## Calculated defect formation energy and density of states near the Fermi level for point defects in crystals that contain carbon

For 17 point defects in crystals that contain carbon, defect formation energy and density of states near the Fermi level were calculated with PBEsol using the unnamed plane-wave code. The results are tabulated below.

| crystal | crystal structure | defect | defect formation energy (eV) | DOS within 0.4 eV of the Fermi level (states/eV per atom) |
|---|---|---|---|---|
| Si4GeC | P3m1 | F interstitial, cell of 25 atoms | -2.557 | 0.180 |
| Ti3CN2 | Immm | N-on-C antisite, cell of 30 atoms | -1.853 | 0.354 |
| Si2GeC | P-4m2 | C-on-Ge antisite, cell of 32 atoms | -0.688 | 0.168 |
| TaNbC2 | R-3m | C vacancy, cell of 27 atoms | 0.328 | 0.359 |
| Ni8CO | P4/mmm | O vacancy, cell of 39 atoms | 0.586 | 1.309 |
| ThAl4C4 | I4/m | C vacancy, cell of 26 atoms | 1.001 | 0.169 |
| Zr3HfC4 | Pm-3m | C vacancy (next to 2 Hf and 4 Zr), cell of 31 atoms | 1.214 | 0.215 |
| Si9GeC4 | Cm | Si vacancy (site 5 of 9), cell of 41 atoms | 1.321 | 0.139 |
| Y2CS | R-3m | S interstitial, cell of 29 atoms | 1.425 | 0.155 |
| Hf4TiC5 | R-3m | C vacancy (site 2 of 3), cell of 39 atoms | 1.427 | 0.182 |
| Nb5CN4 | I4/m | N vacancy, cell of 29 atoms | 1.656 | 0.398 |
| HfTi2CN2 | Imm2 | N vacancy (site 1 of 2), cell of 29 atoms | 2.779 | 0.336 |
| Ti3SiC2 | P6_3/mmc | C-on-Si antisite, cell of 48 atoms | 3.133 | 0.316 |
| LuYB4C4 | P4/m | C interstitial, cell of 41 atoms | 3.292 | 0.149 |
| Nb10Si6C | P-31m | Si vacancy, cell of 33 atoms | 3.712 | 0.500 |
| TiNbCN | R3m | Nb vacancy, cell of 27 atoms | 3.751 | 0.286 |
| HfTiCN | R-3m | C interstitial, cell of 33 atoms | 4.881 | 0.311 |

Of the crystals listed, the C interstitial in HfTiCN has the highest defect formation energy (4.881 eV) and the F interstitial in Si4GeC the lowest defect formation energy (-2.557 eV). The density of states near the Fermi level and the defect formation energy show no clear relation in this table. The defects carry no charge, and atoms added or removed are taken from or given to the pure elements.